The following 6 point defects in crystals that contain nitrogen were calculated with HSE06 in the unnamed plane-wave code. The table gives their substitution energy, change in volume per atom and maximum atomic spin moment.

```
crystal,crystal structure,defect,substitution energy (eV),change in volume (%),max. spin moment of an atom (μB)
MgSiN2,Pna2_1,"Sb-doped, cell of 32 atoms",6.9,3.6,0.2
BeSiN2,Pna2_1,"S-doped, cell of 64 atoms",5.5,2.0,0.1
Si2N2O,Cmc2_1,"Au-doped, cell of 40 atoms",11.0,1.3,0.3
TiN,rock salt,"Ni-doped, cell of 32 atoms",3.5,0.0,1.6
TaNO,C2/m,"Ir-doped, cell of 36 atoms",8.0,-0.5,0.8
NbN,WC type,"Fe-doped, cell of 36 atoms",2.9,-0.7,3.3
```

The change in volume per atom ranges from −0.7 % for Fe-doped NbN to 3.6 % for Sb-doped MgSiN2. In general, a larger maximum atomic spin moment goes with a smaller change in volume per atom in this table. Compare Sb-doped MgSiN2 and S-doped BeSiN2: the maximum atomic spin moment is 0.2 μB for Sb-doped MgSiN2 and 0.1 μB for S-doped BeSiN2, so Sb-doped MgSiN2 has the larger maximum atomic spin moment. Its change in volume per atom is nevertheless larger, at 3.6 % against 2.0 %. The defects are neutral, and their energies are for atoms exchanged with the pure elements.